Consider the 11 crystals that contain tungsten in the table below, whose formation energy, density and volume per atom have been obtained from PBE calculations run in VASP. The mean atomic mass in the table is not a result of the calculations but follows directly from the formula.

| crystal | structure | formation energy (eV/atom) | density (g/cm³) | volume per atom (Å³) | mean atomic mass (u) |
|---|---|---|---|---|---|
| CrW2 | P-3m1 | 0.443 | 15.354 | 15.13 | 139.9 |
| W2Mo | CdI2 type | -0.003 | 15.981 | 16.06 | 154.5 |
| TaWGe4 | Cmmm | -0.053 | 11.357 | 15.97 | 109.2 |
| VW2Si3Ge3 | Cm | -0.160 | 9.285 | 14.32 | 80.1 |
| W3Si5Ge | Imm2 | -0.255 | 10.098 | 13.97 | 85.0 |
| ZrW3N4 | P3m1 | -0.278 | 11.417 | 12.70 | 87.3 |
| Nb2W2C3N | Fmm2 | -0.377 | 11.478 | 10.91 | 75.4 |
| TiWN | Cmmm | -0.712 | 10.993 | 12.37 | 81.9 |
| Hf2Ti2WN5 | Imm2 | -1.359 | 11.072 | 10.60 | 70.7 |
| KNbZnWO6 | F-43m | -1.988 | 6.298 | 12.58 | 47.7 |
| Ti3WO8 | Cmmm | -2.735 | 5.752 | 10.96 | 38.0 |

- Broadly speaking, the crystals with a higher mean atomic mass are also those with a higher density, though the link is a tendency rather than a rule.
- One exception is W3Si5Ge compared with Nb2W2C3N. Its mean atomic mass of 85.0 u exceeds the 75.4 u of Nb2W2C3N, while its density of 10.098 g/cm³ is lower than the 11.478 g/cm³ of Nb2W2C3N.
- Why is W3Si5Ge less dense than Nb2W2C3N when its atoms are heavier? The answer is the room those atoms take up. With a volume per atom of 13.97 Å³, against 10.91 Å³ for Nb2W2C3N, the denominator in mean atomic mass over volume per atom grows by more than the numerator, and the density of W3Si5Ge comes out lower.

We should expect the volumes from PBE to be slightly too large and the densities correspondingly slightly too low. Whether every crystal in the list can be made is not something these calculations reveal, and some of them exist only on paper.